Band gap and mean nearest-neighbour distance of crystals that contain fluorine

The table listed the band gap and mean nearest-neighbour distance of 15 crystals that contain fluorine, calculated with rSCAN in GPAW.

```
crystal                    band gap (eV)  mean nearest-neighbour distance (Å)
KMgF3 (cubic perovskite)            8.30                                2.150
CaF2 (fluorite)                     8.05                                2.345
YF3 (ReO3 type)                     8.00                                2.170
SrF2 (fluorite)                     7.58                                2.502
NaF (rock salt)                     7.21                                2.298
RbK3F4 (Pm-3m)                      6.52                                2.693
RbKF2 (P4/mmm)                      6.40                                2.734
Rb3KF4 (Pm-3m)                      6.37                                2.771
RbZnF3 (cubic perovskite)           4.62                                2.216
KZnF3 (cubic perovskite)            4.58                                2.185
CdF2 (fluorite)                     3.76                                2.328
Cs2IF (P4/mbm)                      3.69                                3.156
Cd4H5F3 (P-43m)                     1.28                                2.227
KPtF3 (cubic perovskite)            0.00                                2.335
MgCdNF (P3m1)                       0.00                                2.038
```

Between the band gap and the mean nearest-neighbour distance, the table revealed no consistent tendency. The band gap was almost equal for CdF2 (3.76 eV) and Cs2IF (3.69 eV), whereas the mean nearest-neighbour distance was distinctly different (2.328 Å and 3.156 Å). The largest mean nearest-neighbour distance was calculated for Cs2IF, at 3.156 Å, and the smallest mean nearest-neighbour distance for MgCdNF, at 2.038 Å.